### Formation energy, Fermi velocity and volume per atom of crystals that contain aluminium

We calculated the formation energy, Fermi velocity and volume per atom of 10 crystals that contain aluminium. The method was PBEsol. The program was GPAW. The results are collected in the table below.

| crystal | structure | formation energy (eV/atom) | mean Fermi velocity (×10⁵ m/s) | volume per atom (Å³) |
|---|---|---|---|---|
| AlCuNCl | R3m | −0.05 | 2.5 | 15.6 |
| AlNi3 | Cu3Au type | −0.44 | 2.4 | 10.9 |
| TiAlCu | I4mm | −0.30 | 3.0 | 14.1 |
| AlCd | Fd-3m | 0.20 | 12.6 | 19.6 |
| AlPbAsSe | P4/mmm | −0.19 | 10.1 | 23.3 |
| BaAlSi | P-6m2 | −0.41 | 4.3 | 27.0 |
| TiNbAl2 | Heusler | −0.15 | 3.3 | 16.1 |
| AlAgGe | half-Heusler | 0.11 | 8.4 | 19.1 |
| AlOs3 | Fm-3m | 0.27 | 2.6 | 14.0 |
| AlFeCoNi | P4mm | −0.28 | 2.4 | 11.4 |

The Fermi velocity and the volume per atom tend to move together. Where the Fermi velocity is higher, the volume per atom is usually larger too. A few crystals may not follow this. Not every crystal follows this trend. Compare AlCd with BaAlSi. AlCd has the higher Fermi velocity of the two, 12.6 ×10⁵ m/s against 4.3 ×10⁵ m/s. Yet its volume per atom is smaller, 19.6 Å³ against 27.0 Å³.